## Calculated volume per atom and density for crystals that contain phosphorus

Below are 12 crystals that contain phosphorus. For each, the table gives volume per atom and density, calculated with PBEsol in VASP 6.6.1.

| crystal | volume per atom (Å³) | density (g/cm³) |
|---|---|---|
| DyP (rock salt) | 21.70 | 7.40 |
| Al2In3P5 (Cm) | 23.34 | 3.94 |
| In3SbP2 (Pmm2) | 28.24 | 5.18 |
| Nb3P (I-42m) | 16.07 | 8.00 |
| Al2AsP (P4/mmm) | 17.03 | 3.90 |
| Hg4P (R-3m) | 21.53 | 12.85 |
| In4SbP3 (Cm) | 27.51 | 5.09 |
| MgAg6P4 (P-6m2) | 16.81 | 7.14 |
| Sn3P4 (P6_3/m) | 28.76 | 3.96 |
| Na2Zn2SbP (P4mm) | 21.05 | 4.33 |
| In4Sb2AsP (P-42m) | 30.59 | 5.49 |
| Ga2InSbAsP (Cm) | 25.33 | 5.27 |

Compare the two ends. In4Sb2AsP shows the largest volume per atom, 30.59 Å³. Nb3P shows the smallest volume per atom, 16.07 Å³. Volume per atom and density do not follow each other in any clear way in this set. Here is the rule. Mean atomic mass over volume per atom gives the density. In u and Å³, the result times 1.6605 is in g/cm³.